**Values of net spin moment per atom outside the frozen 4f shells and volume per atom calculated for crystals of space group Pbcm**

For 6 crystals of space group Pbcm, the net spin moment per atom outside the frozen 4f shells and volume per atom given below were calculated with PBE+U in VASP. The column of mean atomic mass is fixed by the composition and does not depend on the calculations.

```
crystal      net moment per atom, without frozen 4f (μB)  mean atomic mass (u)  volume per atom (Å³)
KNdVO4                                              0.00                  42.6                  14.2
RbTbVO4                                             0.00                  51.3                  14.5
GdDyBe2                                             1.90                  84.4                  19.4
Eu2ErRh2Ge2                                         2.01                 117.5                  22.5
SmEu2Ru2Ge2                                         2.00                 114.5                  23.1
SmEuAl2                                             1.84                  89.1                  26.1
```

Among these crystals, the volume per atom is largest for SmEuAl2 (26.1 Å³) and smallest for KNdVO4 (14.2 Å³). Ordered by volume per atom, the crystals fall roughly into the same order of mean atomic mass.

The trend does not hold for SmEuAl2 relative to Eu2ErRh2Ge2. The volume per atom is larger for SmEuAl2 (26.1 Å³) than for Eu2ErRh2Ge2 (22.5 Å³), while the mean atomic mass is lower for SmEuAl2 (89.1 u) than for Eu2ErRh2Ge2 (117.5 u). The 3 crystals that contain europium have a mean volume per atom of 23.9 Å³, the others one of 16.0 Å³.